Crystals of space group Pmc2_1: longitudinal speed of sound, Debye temperature and minimum optical phonon frequency

Each row of the table is one of 10 crystals of space group Pmc2_1, and the columns give the longitudinal speed of sound, Debye temperature and minimum optical phonon frequency. All values come from calculations with PET-OMat-S, run in UPET.

```
crystal    longitudinal speed of sound (km/s)  elastic Debye temperature (K)  min. optical phonon at Γ (cm⁻¹)
TiWO5                                     2.8                         207.71                               32
TiPtGe2                                   4.3                         265.06                               71
Pd2SiGe                                   4.9                         313.09                               80
Ta2SiGe                                   4.8                         313.94                               75
VPt2Si3                                   5.2                         383.90                               55
TaVGe4                                    5.3                         396.08                               78
ZrHfSi2                                   5.8                         430.67                              113
CoPdSi2                                   6.3                         475.00                              114
SiGeSn2N4                                 5.9                         484.97                               58
B2PN                                     12.6                        1297.45                              248
```

There is a tendency, with some exceptions, for the longitudinal speed of sound to be higher in crystals where the minimum optical phonon frequency is higher. Pd2SiGe and SiGeSn2N4 go against this tendency. The minimum optical phonon frequency of Pd2SiGe (80 cm⁻¹) is higher than that of SiGeSn2N4 (58 cm⁻¹), yet its longitudinal speed of sound (4.9 km/s) is lower than the longitudinal speed of sound of SiGeSn2N4 (5.9 km/s).